**Results for crystals that contain magnesium: density, volume per atom and band gap**

Using SIESTA 5.4.2, optB88-vdW calculations were carried out for 9 crystals that contain magnesium. The table holds their calculated density, volume per atom and band gap.

| crystal | density (g/cm³) | volume per atom (Å³) | band gap (eV) |
|---|---|---|---|
| MgZnS2 (P-4m2) | 2.907 | 21.96 | 2.60 |
| La2MgCdAg4 (P4/mmm) | 7.511 | 23.38 | 0.00 |
| K2MgCl4 (I4/mmm) | 2.163 | 26.80 | 4.97 |
| CaMgBiF (P4/nmm) | 5.389 | 22.52 | 0.83 |
| Mg3As2 (C2/m) | 3.393 | 21.80 | 0.93 |
| Mg4PCl5 (P-62m) | 2.025 | 25.04 | 2.77 |
| Mg2ZrGeN4 (Cm) | 3.541 | 15.74 | 0.16 |
| MgCdHg2Te3S (Pm) | 6.141 | 32.20 | 0.21 |
| MgZn5O6 (R3) | 5.039 | 12.28 | 1.34 |

Crystals with a higher density mostly had a smaller band gap. CaMgBiF (density 5.389 g/cm³, band gap 0.83 eV) and Mg2ZrGeN4 (density 3.541 g/cm³, band gap 0.16 eV) did not fit: the crystal with the higher density had the larger band gap. The highest density in the table belonged to La2MgCdAg4 (7.511 g/cm³), the lowest to Mg4PCl5 (2.025 g/cm³).

These calculations did not show whether all of these crystals can be made, and some exist only on paper.